# Computed values of maximum zone-centre phonon frequency without LO shift and minimum optical phonon frequency for crystals that contain nitrogen

The following table holds calculated maximum zone-centre phonon frequency without LO shift and minimum optical phonon frequency for 9 crystals that contain nitrogen. The calculations used SevenNet-0 and were run in SevenNet. The column of mean atomic mass follows from the chemical formula and was not calculated.

\begin{tabular}{lrrrr}
\hline
crystal & structure & max. phonon at Γ, no LO shift (cm⁻¹) & mean atomic mass (u) & min. optical phonon at Γ (cm⁻¹) \\
\hline
AlGa2In3N6 & Cm & 640 & 49.58 & 85 \\
Sc2AlN3 & P-3m1 & 747 & 26.49 & 152 \\
YAl2InN4 & P-42m & 623 & 39.21 & 135 \\
HfTi3NbN5 & R3m & 570 & 48.50 & 84 \\
GaInN2 & R-3m & 531 & 53.14 & -98 \\
GaInBN3 & I4mm & 1142 & 39.56 & -768 \\
GaN & wurtzite & 633 & 41.87 & 135 \\
ZrTiMoN3 & I4mm & 532 & 46.18 & 54 \\
Sc6BN7 & C2/m & 751 & 27.04 & -923 \\
\hline
\end{tabular}

The highest maximum zone-centre phonon frequency without LO shift in the table belongs to GaInBN3, the lowest maximum zone-centre phonon frequency without LO shift to GaInN2. Crystals with a higher maximum zone-centre phonon frequency without LO shift tend to have a lower mean atomic mass, though not without exception. The tendency does not hold for AlGa2In3N6 and YAl2InN4. Although AlGa2In3N6 has a higher maximum zone-centre phonon frequency without LO shift (640 cm⁻¹, compared with 623 cm⁻¹), its mean atomic mass is higher: 49.58 u against 39.21 u. Likewise, GaInBN3 has the higher maximum zone-centre phonon frequency without LO shift when compared with Sc2AlN3 (1142 cm⁻¹ against 747 cm⁻¹), but the mean atomic mass of GaInBN3, 39.56 u, is higher than that of Sc2AlN3, 26.49 u. The table follows the usual convention of reporting imaginary phonon frequencies as negative values. Any such value indicates that the structure is unstable in the form considered. Whether every one of these crystals can actually be made is not settled by such calculations. Some are known only on paper.